Calculations with PBEsol in the unnamed code gave the elastic constant C11, band gap and basal-plane lattice thermal conductivity at 300 K of 8 crystals that contain magnesium, which are collected in the table.

```
crystal      structure  C11 (GPa)  band gap (eV)  basal-plane lattice thermal conductivity at 300 K (W/(m K))
MgCd5Te4Se2       P3m1      61.75           0.43                                                         3.59
MgPb2SeS2        P-3m1      94.12           0.22                                                         1.08
Mg3Zn3Se2S4       P3m1      95.08           1.70                                                        12.46
Mg2Cd2TeS3         R3m      79.53           0.27                                                         5.29
Mg2Zn2CdSe5      I-4m2      86.57           1.36                                                         7.74
MgO           P4_2/mnm     122.33           3.36                                                        62.40
MgHfO3             R3c     300.10           5.12                                                        10.48
Mg2Zn2CdTe5      I-4m2      68.09           1.34                                                         6.26
```

The elastic constant C11 ranges from 61.75 GPa for MgCd5Te4Se2 to 300.10 GPa for MgHfO3. As a tendency, the crystals whose band gap is larger also show a higher elastic constant C11. Compared with MgPb2SeS2, Mg2Zn2CdTe5 has a larger band gap, 1.34 eV against 0.22 eV. Its elastic constant C11, however, is lower: 68.09 GPa against 94.12 GPa. It is known that PBEsol usually underestimates band gaps relative to measurement.